# Mean nearest-neighbour distance, surface energy and work function of films that contain palladium

For 7 films that contain palladium, the mean nearest-neighbour distance, surface energy and work function were calculated with PBE, using VASP, and the results are collected in the following table.

\begin{tabular}{lrrrrr}
\hline
crystal & crystal structure & film & mean nearest-neighbour distance (Å) & surface energy (J/m²) & work function (eV) \\
\hline
PdSb(10-10) & NiAs type & 10.7 Å & 2.72 & 0.669 & 4.546 \\
LiPd3(111) & Cu3Au type & 6.7 Å & 2.72 & 1.157 & 4.622 \\
Al2AgPd(110) & Heusler & 4.4 Å & 2.67 & 0.818 & 4.564 \\
PdWSi(010) & Pnma & 7.3 Å & 2.41 & 1.952 & 4.613 \\
CoNi3Pd2(010) & Amm2 & 3.7 Å & 2.39 & 1.825 & 4.904 \\
CoPdSiGe(110) & P4mm & 7.0 Å & 2.36 & 0.833 & 4.647 \\
PdPtF8(100) & C2 & 10.1 Å & 1.92 & 0.412 & 8.582 \\
\hline
\end{tabular}

The work function ranges from 4.546 eV for PdSb(10-10) to 8.582 eV for PdPtF8(100). The mean nearest-neighbour distance and the work function tend to move in opposite directions: where the mean nearest-neighbour distance is larger, the work function is usually smaller. Not every pair follows this pattern. For LiPd3(111) the mean nearest-neighbour distance is 2.72 Å and for Al2AgPd(110) it is 2.67 Å, so LiPd3(111) has the larger mean nearest-neighbour distance, yet the work function of LiPd3(111), 4.622 eV, is larger than the 4.564 eV of Al2AgPd(110).